## The maximum zone-centre phonon frequency without LO shift, minimum optical phonon frequency, elastic constant C33 and elastic constant C44 of crystals of space group P3m1 that contain nitrogen from calculation

The table below lists the maximum zone-centre phonon frequency without LO shift, minimum optical phonon frequency, elastic constant C33 and elastic constant C44 of 15 crystals of space group P3m1 that contain nitrogen, all calculated with PET-OMAD-S in UPET 0.3.1.

\begin{tabular}{lrrrr}
\hline
crystal & max. phonon at Γ, no LO shift (cm⁻¹) & min. optical phonon at Γ (cm⁻¹) & C33 (GPa) & C44 (GPa) \\
\hline
Ga2InSbN2 & 604 & 36 & 144.22 & 0.87 \\
GaInSbN & 523 & 52 & 130.78 & 12.03 \\
Y3Al2InN6 & 742 & 30 & 258.54 & 16.09 \\
Al6AsPN4 & 763 & 49 & 234.72 & 29.77 \\
Y3Ga2InN6 & 662 & 46 & 182.30 & 37.18 \\
ScIn2N3 & 606 & 69 & 222.58 & 37.58 \\
Ga3In3As2N4 & 584 & 40 & 191.48 & 41.34 \\
InBPN & 898 & 121 & 324.97 & 41.78 \\
Ga2InN3 & 683 & 82 & 326.73 & 61.86 \\
AlGa3PN3 & 649 & 82 & 290.97 & 66.46 \\
AlBPN & 824 & 169 & 384.71 & 69.01 \\
Nb2VCN2 & 664 & 103 & 430.27 & 95.64 \\
WSiN2 & 992 & 152 & 467.43 & 120.37 \\
Y3Sc2AlN6 & 636 & 86 & 378.75 & 123.95 \\
GaB2PN2 & 956 & 165 & 507.03 & 124.78 \\
\hline
\end{tabular}

Of all the crystals in the table, GaB2PN2 has the highest elastic constant C33, at 507.03 GPa, and GaInSbN the lowest elastic constant C33, at 130.78 GPa. Crystals with a higher elastic constant C44 tend to have a higher elastic constant C33 as well, although the trend is not strict. One exception is worth pointing out: Ga3In3As2N4 has a higher elastic constant C44 than Y3Al2InN6 (41.34 GPa against 16.09 GPa), but its elastic constant C33 is lower, 191.48 GPa compared with 258.54 GPa. Averaged over the 8 crystals that contain indium, the elastic constant C33 is 222.70 GPa. For the remaining crystals the average is 384.84 GPa.